Calculated volume per atom and density of states near the Fermi level of crystals of space group Pmma that contain carbon

Each row of the table below is one of 7 crystals of space group Pmma that contain carbon. The columns give the volume per atom and density of states near the Fermi level, which we calculated with r2SCAN in VASP 6.6.1.

```
crystal  volume per atom (Å³)  DOS within 0.2 eV of the Fermi level (states/eV per atom)
NbWCN                   10.52                                                      0.200
GeC                     12.25                                                      0.188
SnC                     18.06                                                      0.316
NbWAsC                  14.30                                                      0.505
NbWPC                   13.15                                                      0.467
NbWCO                   11.09                                                      0.484
Si3C                    15.42                                                      0.071
```

The volume per atom was largest for SnC at 18.06 Å³ and smallest for NbWCN at 10.52 Å³. In this set of crystals, the density of states near the Fermi level told us little about the volume per atom. We saw no clear pattern between them.